# Density, volume per atom and formation energy of crystals of three elements

We used UPET with PET-OMat-S to calculate the density, volume per atom and formation energy of 9 crystals of three elements, and the table summarizes what came out. The mean atomic mass needs no calculation, as it follows from the formula alone.

| crystal | mean atomic mass (u) | density (g/cm³) | volume per atom (Å³) | formation energy (eV/atom) |
|---|---|---|---|---|
| Zr7HfN8 (C2/m) | 58.1 | 8.0 | 12.077 | −1.82 |
| ZrTiC (R3m) | 50.4 | 5.5 | 15.236 | −0.63 |
| TiIrSi2 (Pmc2_1) | 74.1 | 8.6 | 14.366 | −0.51 |
| NaLi2Bi (Heusler) | 61.5 | 4.7 | 21.553 | −0.48 |
| SrGaCu2 (R-3m) | 71.1 | 5.6 | 21.194 | −0.26 |
| TlCu4S3 (P4/mmm) | 69.3 | 6.5 | 17.740 | −0.22 |
| MgMn6Ge6 (P6/mmm) | 60.7 | 7.1 | 14.251 | −0.19 |
| ScMn6Sn6 (P6/mmm) | 83.6 | 7.9 | 17.513 | −0.14 |
| InBSb2 (P3m1) | 92.3 | 5.9 | 25.765 | 0.43 |

The volume per atom tends to run against the density, being smaller for most crystals whose density is higher. TlCu4S3 and ZrTiC go against this tendency: with a density of 6.5 g/cm³, TlCu4S3 exceeds ZrTiC (5.5 g/cm³) in this respect, yet its volume per atom, 17.740 Å³, is larger than that of ZrTiC, 15.236 Å³. That TlCu4S3 is denser than ZrTiC while having the larger volume per atom follows from the heavier atoms of TlCu4S3, 69.3 u on average against 50.4 u, as density is mean atomic mass over volume per atom. ZrTiC and SrGaCu2 have nearly the same density (5.5 g/cm³ and 5.6 g/cm³), yet their volume per atom differs clearly, 15.236 Å³ against 21.194 Å³.